Results for crystals of space group Pm-3m that contain iodine: Poisson's ratio and Young's modulus

The table below lists Poisson's ratio and Young's modulus for 21 crystals of space group Pm-3m that contain iodine, all calculated with PBEsol in VASP 6.6.1.

| crystal | Poisson's ratio | Young's modulus (GPa) |
|---|---|---|
| Cs3KI4 | 0.3040 | 12 |
| RbK3I4 | 0.2883 | 15 |
| Na4H3I | 0.2308 | 30 |
| Na4I3Cl | 0.2712 | 25 |
| Li4I3Br | 0.2308 | 38 |
| Rb4IBr3 | 0.2879 | 16 |
| NaLi3I4 | 0.2455 | 32 |
| K4HI3 | 0.2754 | 17 |
| K4I3F | 0.2780 | 18 |
| Rb3KI4 | 0.2931 | 14 |
| Rb4I3Cl | 0.2890 | 15 |
| Ag4I3Br | 0.3728 | 37 |
| Na4HI3 | 0.2624 | 24 |
| Li4I3Cl | 0.2332 | 39 |
| Li4H3I | 0.2038 | 47 |
| KLi3I4 | 0.2649 | 26 |
| Na4ICl3 | 0.2625 | 32 |
| KNa3I4 | 0.2808 | 21 |
| Ca3AsI3 | 0.2437 | 51 |
| K3LiI4 | 0.2859 | 17 |
| Na3LiI4 | 0.2671 | 25 |

- For most of these crystals, a higher Poisson's ratio goes along with a lower Young's modulus.
- Look at Ag4I3Br and K4HI3 to see that the rule is not strict: Ag4I3Br has a higher Poisson's ratio (0.3728 against 0.2754), but a higher Young's modulus (37 GPa against 17 GPa).
- Looking at the Poisson's ratio, Ag4I3Br sits at the top with 0.3728, while Li4H3I is at the bottom with 0.2038.
- Among the crystals that contain lithium, 7 in number, the mean Poisson's ratio is 0.2473. For the other crystals it is 0.2814.